The table lists the surface energy, minimum direct gap, mean nearest-neighbour distance and ionisation energy of 14 films that contain sodium. All values were calculated with PBEsol in Quantum ESPRESSO.

| crystal | crystal structure | film | surface energy (J/m²) | minimum direct gap (eV) | mean nearest-neighbour distance (Å) | ionisation energy (eV) |
|---|---|---|---|---|---|---|
| NaN3(100) | C2/m | 11.8 Å | 0.151 | 4.192 | 1.501 | 5.575 |
| NaScSi2O6(001) | C2/c | 7.7 Å | 1.352 | 1.924 | 1.714 | 5.607 |
| NaBrO3(001) | P2_13 | 10.0 Å | 0.193 | 4.359 | 1.820 | 6.804 |
| NaSbO3(11-20) | R-3 | 5.3 Å | 0.930 | 2.322 | 1.996 | 6.798 |
| NaZnF3(001) | Pnma | 8.1 Å | 0.498 | 3.725 | 2.044 | 7.297 |
| NaScO2(11-20) | R-3m | 6.3 Å | 1.468 | 3.142 | 2.075 | 4.671 |
| NaF(001) | rock salt | 9.3 Å | 0.293 | 5.702 | 2.316 | 6.808 |
| RbNaF2(110) | P4/mmm | 10.6 Å | 0.034 | 4.614 | 2.459 | 5.598 |
| Na3YCl6(11-20) | R-3 | 7.0 Å | 0.273 | 4.697 | 2.575 | 7.113 |
| NaLaCd4P4(100) | P2/m | 7.0 Å | 0.534 | 0.975 | 2.605 | 4.333 |
| NaCl(110) | rock salt | 21.8 Å | 0.353 | 4.388 | 2.769 | 6.238 |
| NaZnSb(100) | P4/nmm | 8.8 Å | 0.414 | 0.199 | 2.807 | 3.421 |
| NaBr(110) | rock salt | 10.5 Å | 0.296 | 3.621 | 2.893 | 5.911 |
| NaLaTe2(10-10) | R-3m | 6.6 Å | 0.579 | 1.250 | 3.041 | 4.328 |

Of all crystals listed, NaScO2(11-20) has the highest surface energy (1.468 J/m²). RbNaF2(110) has the lowest surface energy (0.034 J/m²). Surface energy and minimum direct gap tend to move in opposite directions. Where the surface energy is higher, the minimum direct gap is usually smaller. Compare NaScO2(11-20) with NaZnSb(100). The surface energy is 1.468 J/m² for NaScO2(11-20) and 0.414 J/m² for NaZnSb(100). The minimum direct gap, however, is 3.142 eV for NaScO2(11-20) and 0.199 eV for NaZnSb(100), so that of NaScO2(11-20) is larger.